For 13 crystals of space group R3m we computed the volume per atom and maximum zone-centre phonon frequency without LO shift with LDA in SIESTA, and the results are collected in the table.

\begin{tabular}{lrr}
\hline
crystal & volume per atom (Å³) & max. phonon at Γ, no LO shift (cm⁻¹) \\
\hline
CdPbTeSe & 27.1 & 138 \\
BiAs & 26.8 & 144 \\
NaBiPI & 28.0 & 268 \\
Ga2SeS & 21.9 & 346 \\
Al2SbP & 24.3 & 423 \\
Al5Sb2As2P & 24.5 & 430 \\
In2AsN & 21.1 & 483 \\
BaTiO3 & 12.4 & 509 \\
NbBiC2 & 18.3 & 726 \\
VBiC2 & 16.4 & 732 \\
TaSbC2 & 18.0 & 743 \\
TaBiC2 & 18.4 & 752 \\
MgSiN2 & 10.7 & 1060 \\
\hline
\end{tabular}

The maximum zone-centre phonon frequency without LO shift spans the range from 138 cm⁻¹ for CdPbTeSe to 1060 cm⁻¹ for MgSiN2. The maximum zone-centre phonon frequency without LO shift and the volume per atom broadly run against each other here. Where the maximum zone-centre phonon frequency without LO shift is higher, the volume per atom is mostly smaller. The tendency does not hold for TaBiC2 and BaTiO3. The maximum zone-centre phonon frequency without LO shift of TaBiC2 is higher, 752 cm⁻¹ compared with 509 cm⁻¹, but its volume per atom, 18.4 Å³, is larger than that of BaTiO3, 12.4 Å³. Moving one element down its group gives the series VBiC2 732 cm⁻¹, NbBiC2 726 cm⁻¹, TaBiC2 752 cm⁻¹, and here the maximum zone-centre phonon frequency without LO shift shows no steady rise or fall. For the 4 crystals that contain carbon, the maximum zone-centre phonon frequency without LO shift averages 738 cm⁻¹, compared with 422 cm⁻¹ for all the others.